**Computed Fermi velocities of selected crystals of the CdI2 type**

Listed here are 8 crystals of the CdI2 type with their Fermi velocities. The values were calculated with optB88-vdW, using VASP. Structural relaxation had been carried out earlier with PBE+D3(BJ). The mean atomic mass is not a calculated result but follows directly from the formula.

| crystal | mean atomic mass (u) | mean Fermi velocity (×10⁵ m/s) |
|---|---|---|
| CoO2 | 30 | 1.6 |
| TiCl2 | 40 | 2.8 |
| NbS2 | 52 | 4.7 |
| PdS2 | 57 | 4.2 |
| VSe2 | 70 | 3.0 |
| IrS2 | 85 | 4.2 |
| TaSe2 | 113 | 5.6 |
| ZrTe2 | 115 | 5.3 |

On the whole, the Fermi velocity is higher where the mean atomic mass is higher. Compared with NbS2, VSe2 has the higher mean atomic mass (70 u against 52 u) and yet the lower Fermi velocity (3.0 ×10⁵ m/s against 4.7 ×10⁵ m/s).